Computed maximum atomic spin moment, change in volume per atom and distance to the site's neighbours of point defects in crystals that contain tellurium

For 8 point defects in crystals that contain tellurium, the maximum atomic spin moment, change in volume per atom and distance to the site's neighbours were calculated at the PBEsol level in GPAW. The results are tabulated below.

```
crystal      crystal structure                                               defect  max. spin moment of an atom (μB)  change in volume (%)  mean distance to neighbours (Å)
TeSO6                      R-3                           Nb-doped, cell of 32 atoms                              0.04                  2.14                            1.959
Ga2TeS2                 I4_1md                           Sn-doped, cell of 30 atoms                              0.18                  1.53                            2.678
Ba2TeS                    R-3m  14.3% As, −0.75% biaxial strain in the (0001) plane                              0.21                  0.49                            3.287
Ba2GeTe2Se2             P2_1/m                           Bi-doped, cell of 28 atoms                              0.22                  0.27                            2.682
MgCdTe2                    R3m     25% V, +0.75% biaxial strain in the (0001) plane                              2.39                 -1.18                            2.697
MnTl2GeTe4               I-42m                           Sn-doped, cell of 32 atoms                              3.96                  0.84                            2.784
Na6MnTe4                P6_3mc                                             12.5% Sb                              3.97                 -1.24                            2.597
CdTe                    P3_121                                             16.7% Mn                              4.11                 -1.91                            2.728
```

The maximum atomic spin moment ranged from 0.04 μB for Nb-doped TeSO6 to 4.11 μB for CdTe with 16.7% Mn. As a rule, where the maximum atomic spin moment was larger, the change in volume per atom was smaller. The trend did not hold for Sn-doped MnTl2GeTe4 compared with Bi-doped Ba2GeTe2Se2. Although Sn-doped MnTl2GeTe4 had the larger maximum atomic spin moment (3.96 μB versus 0.22 μB), its change in volume per atom (0.84 %) was larger than that of Bi-doped Ba2GeTe2Se2 (0.27 %).